Calculated values of the electron affinity, band gap and ionisation energy are reported for 12 films that contain aluminium. VASP was used throughout, with HSE06 as the method. Prior to these calculations, all structures were relaxed at the r2SCAN level.

```
crystal	crystal structure	film	electron affinity (eV)	band gap (eV)	ionisation energy (eV)
AlBN2(010)	Pmc2_1	20.1 Å	2.728	3.307	6.04
Al3InN4(010)	Cm	8.0 Å	3.381	2.709	6.09
ScAlN2(110)	P4/mmm	10.7 Å	1.742	2.515	4.26
Al2PN(11-20)	P3m1	7.0 Å	3.350	2.409	5.76
AlGa3PN3(010)	Cm	5.0 Å	3.557	2.377	5.93
Sc3AlInN5(010)	Imm2	6.7 Å	2.451	2.071	4.52
YSc2AlInN5(010)	Imm2	9.2 Å	2.339	2.062	4.40
Al2SbAs(11-20)	P3m1	12.5 Å	3.676	1.633	5.31
AlAs(110)	zinc blende	10.0 Å	4.301	1.500	5.80
Al2InSb3(100)	I-4m2	8.9 Å	3.796	1.356	5.15
AlIn2SbP2(010)	Imm2	8.6 Å	3.757	1.249	5.01
SrAlSnH(11-20)	P3m1	6.7 Å	3.687	0.442	4.13
```

A larger electron affinity is generally accompanied by a smaller band gap, although the trend is not strict. A deviation is observed for Al3InN4(010) compared with YSc2AlInN5(010). Its electron affinity is larger (3.381 eV against 2.339 eV), but its band gap (2.709 eV) is larger than that of YSc2AlInN5(010) (2.062 eV). The mean band gap amounts to 2.493 eV for the 7 crystals that contain nitrogen and to 1.236 eV for the others. The largest band gap in the table is found for AlBN2(010) (3.307 eV), and the smallest for SrAlSnH(11-20) (0.442 eV). A similar electron affinity does not imply a similar band gap, as shown by Al2SbAs(11-20) (3.676 eV, 1.633 eV) and SrAlSnH(11-20) (3.687 eV, 0.442 eV).